We calculated the effective electron mass, band gap and shear modulus for 10 crystals of 6 elements with PBEsol in the unnamed plane-wave code, and the results are listed below. The mean atomic mass is worked out from the formula, not from the calculations.

\begin{tabular}{lrrrr}
\hline
crystal & electron mass (mₑ) & mean atomic mass (u) & band gap (eV) & shear modulus (GPa) \\
\hline
CuAg2Se2C3SN3 (Cm) & 0.50 & 45.6 & 1.8 & 9.06 \\
Al2GaInSb2AsP (Cm) & 0.08 & 73.5 & 0.6 & 32.24 \\
Li4MgZnSiGeO8 (Pm) & 0.44 & 21.6 & 3.8 & 45.74 \\
CuAg2SeC3S2N3 (Cm) & 0.51 & 41.7 & 1.9 & 9.28 \\
CsKAg4IBrCl4 (Pm) & 0.45 & 79.3 & 2.1 & 3.35 \\
AlGa2InSb2AsP (Cm) & 0.04 & 78.8 & 0.4 & 33.04 \\
Sc3Al3GaIn4BN12 (P3) & 0.20 & 38.5 & 1.3 & 67.90 \\
Li4TaNbVBiO12 (R3) & 1.72 & 37.7 & 1.6 & 63.48 \\
Sc3Al3Ga3In2BN12 (P3) & 0.25 & 34.7 & 1.7 & 71.38 \\
Sc3Al3Ga2In3BN12 (P3) & 0.23 & 36.6 & 1.3 & 68.04 \\
\hline
\end{tabular}

As a general tendency, the band gap is larger where the effective electron mass is larger. Here is one case that does not fit: the effective electron mass is 1.72 mₑ for Li4TaNbVBiO12 and 0.44 mₑ for Li4MgZnSiGeO8, while the band gap is 1.6 eV for Li4TaNbVBiO12 and 3.8 eV for Li4MgZnSiGeO8, so Li4TaNbVBiO12 has the smaller band gap of the two. The effective electron mass runs from 0.04 mₑ for AlGa2InSb2AsP up to 1.72 mₑ for Li4TaNbVBiO12. Averaged over the 5 crystals that contain indium, the effective electron mass is 0.16 mₑ. Over all the others, it is 0.72 mₑ.